# Band gap, mean nearest-neighbour distance and electron affinity of films that contain carbon

For 6 films that contain carbon, the band gap, mean nearest-neighbour distance and electron affinity were obtained from r2SCAN calculations carried out in the unnamed code, and the results are compiled below.

\begin{tabular}{lrrrrr}
\hline
crystal & crystal structure & film & band gap (eV) & mean nearest-neighbour distance (Å) & electron affinity (eV) \\
\hline
Hf2CN4(11-20) & P-3m1 & 3.5 Å & 1.91 & 1.660 & 3.1 \\
HfSiC2(11-20) & R3m & 9.8 Å & 1.02 & 1.928 & 2.8 \\
Al8SiGeC4(11-20) & – & 7 Å, Ge at the surface & 0.46 & 2.031 & 3.8 \\
GeSn3C2(11-20) & P3m1 & 7.6 Å & 0.44 & 2.226 & 4.2 \\
Sc2SeC(11-20) & R3m & 11.4 Å & 1.33 & 2.244 & 2.2 \\
VTl2CS(11-20) & P-6m2 & 3.5 Å & 0.69 & 2.290 & 3.0 \\
\hline
\end{tabular}

With 1.91 eV, the band gap of Hf2CN4(11-20) is the largest in the set. The smallest band gap, 0.44 eV, is calculated for GeSn3C2(11-20). Crystals with a larger electron affinity tend to show a smaller band gap. This tendency is not followed by Hf2CN4(11-20) and HfSiC2(11-20). Although the electron affinity of Hf2CN4(11-20) is larger (3.1 eV against 2.8 eV), its band gap of 1.91 eV is larger than the 1.02 eV of HfSiC2(11-20).